Screening of films with (110) faces: work function and density of states near the Fermi level

The table below lists the work function and density of states near the Fermi level of 10 films with (110) faces, calculated with WC in SIESTA 5.4.2. The crystal structures used in these calculations had previously been relaxed with PBEsol.

```
crystal,crystal structure,film,work function (eV),DOS within 0.2 eV of the Fermi level (states/eV per atom)
In2CuAu3(110),P4mm,7.5 Å,4.5,0.390
Co3Cu2Si4(110),–,"11 Å, Cu at the surface",4.4,0.544
Ti2CuAu(110),P4mm,9.0 Å,4.2,0.846
LaSb2(110),Cmce,4.4 Å,4.1,0.269
TiMo(110),CsCl type,4.4 Å,4.1,1.555
ScTaGe4(110),F222,8.8 Å,4.0,0.552
Ti2AuPt(110),P4/mmm,6.0 Å,3.9,1.010
Hf2NiRu(110),P4/mmm,8.9 Å,3.8,0.805
TiNbCu4(110),Amm2,5.7 Å,3.6,0.727
HfTi2N3(110),I4/mmm,8.7 Å,2.3,0.461
```

For the crystals listed, density of states near the Fermi level and work function appear to be unrelated, at least in any clear way. Among the crystals in the table, In2CuAu3(110) has the largest work function, at 4.5 eV, and HfTi2N3(110) has the smallest work function, at 2.3 eV.